Listed are 13 films with (100) faces with their ionisation energy and minimum direct gap, all calculated with PBE as implemented in SIESTA 5.4.2. All crystal structures are those relaxed with r2SCAN before the present runs.

```
crystal          crystal structure    film  ionisation energy (eV)  minimum direct gap (eV)
Sr4CoCuN4(100)                C2/m   6.2 Å                   1.357                     0.16
YSc4N5(100)                   C2/m  18.8 Å                   3.446                     0.32
Rb2SiI5Br(100)                I4mm  15.8 Å                   5.385                     0.42
CuSbS2(100)                   Pnma  15.0 Å                   5.072                     0.62
BaTeS2(100)                P-42_1m  14.4 Å                   5.204                     1.21
ScIn2N3(100)                Cmc2_1  16.0 Å                   5.284                     1.42
ZnHg2TeS2(100)                Imm2   6.4 Å                   5.525                     1.56
ZrGeO4(100)                   Cmmm   6.5 Å                   7.751                     1.65
Cs2S3(100)                  Cmc2_1   7.6 Å                   3.843                     1.81
Zn5TeSe2S2(100)               Imm2   6.0 Å                   5.058                     1.82
HfTiO4(100)                   Pmma   3.9 Å                   6.846                     2.94
LaScAl2O6(100)                Imm2   8.0 Å                   6.070                     3.06
KHF2(100)                   I4/mcm   5.5 Å                   8.257                     7.47
```

The ionisation energy of KHF2(100), 8.257 eV, is the highest ionisation energy listed, while that of Sr4CoCuN4(100), 1.357 eV, is the lowest ionisation energy. As a rule, though not strictly, ionisation energies and minimum direct gaps rise together in this table.

Compare Rb2SiI5Br(100) with Cs2S3(100): the ionisation energy is 5.385 eV against 3.843 eV, while the minimum direct gap is 0.42 eV against 1.81 eV, so the minimum direct gap of Rb2SiI5Br(100) is smaller despite its higher ionisation energy. The same deviation occurs for ScIn2N3(100) and Zn5TeSe2S2(100). With an ionisation energy of 5.284 eV against 5.058 eV, ScIn2N3(100) has the higher ionisation energy, while its minimum direct gap (1.42 eV) is smaller than that of Zn5TeSe2S2(100) (1.82 eV). The mean ionisation energy is 3.362 eV for the 3 crystals that contain nitrogen and 5.901 eV for all others.